## Crystals of space group C2: mean nearest-neighbour distance, formation energy and density

Calculated values of mean nearest-neighbour distance, formation energy and density for 7 crystals of space group C2 follow. Method: PBE+D3. Program: CP2K.

| crystal | mean nearest-neighbour distance (Å) | formation energy (eV/atom) | density (g/cm³) |
|---|---|---|---|
| GeSnO4 | 1.856 | -1.3019 | 3.80 |
| Zn6Te2Se3S | 2.443 | -0.6491 | 5.25 |
| Cd3SeS2 | 2.561 | -0.6078 | 5.69 |
| As4S3O3 | 1.988 | -0.5737 | 3.48 |
| SiSe2 | 2.309 | -0.2352 | 3.32 |
| Hg3SeS2 | 2.444 | -0.1963 | 8.30 |
| TeSe5 | 2.497 | -0.0286 | 5.34 |

Of all entries, Hg3SeS2 shows the highest density (8.30 g/cm³) and SiSe2 the lowest density (3.32 g/cm³). Where the density is higher, the mean nearest-neighbour distance is usually larger too.

One case against the trend: for GeSnO4 the density is 3.80 g/cm³ and the mean nearest-neighbour distance is 1.856 Å, for SiSe2 the density is 3.32 g/cm³ and the mean nearest-neighbour distance is 2.309 Å. The higher density here comes with the smaller mean nearest-neighbour distance. The 4 crystals that contain sulfur have a mean density of 5.68 g/cm³, the others one of 4.15 g/cm³.